Crystals of space group R3m with their calculated volume per atom, density and bulk modulus

This table gives calculated volume per atom, density and bulk modulus for 14 crystals of space group R3m. The method is PET-OMAD-S, and the calculations were done in UPET.

```
crystal        volume per atom (Å³)  density (g/cm³)  bulk modulus (GPa)
In3BP4                        21.84             4.55                73.2
Cd4Hg4Te3Se4S                 30.23             6.81                46.0
Zn4HgTe2Se3                   25.68             6.17                52.5
Al2PN                         14.95             2.75               114.7
InCdAsS                       26.59             5.22                55.8
Ga3In2N5                      13.00             6.50               153.9
Y2ScGaN4                      12.24             5.91               179.1
TaSi4C5                       11.09             5.29               208.6
Mg3Hg4Se5S2                   26.63             5.94                50.2
NbGaGeC                       16.87             6.08               112.4
AlBSb2                        23.14             5.05                65.2
B5As2P3                       12.37             3.98               148.3
AgPtRu3                       14.30            14.07               240.0
AlInB2N4                       9.23             4.94               215.8
```

As a rule here, the volume per atom is smaller in crystals whose bulk modulus is higher. AgPtRu3 and Y2ScGaN4 go against this. Although AgPtRu3 has the higher bulk modulus of the two (240.0 GPa and 179.1 GPa), its volume per atom of 14.30 Å³ is larger than the 12.24 Å³ of Y2ScGaN4. AgPtRu3 has the highest bulk modulus in the table, 240.0 GPa. The lowest bulk modulus belongs to Cd4Hg4Te3Se4S, at 46.0 GPa.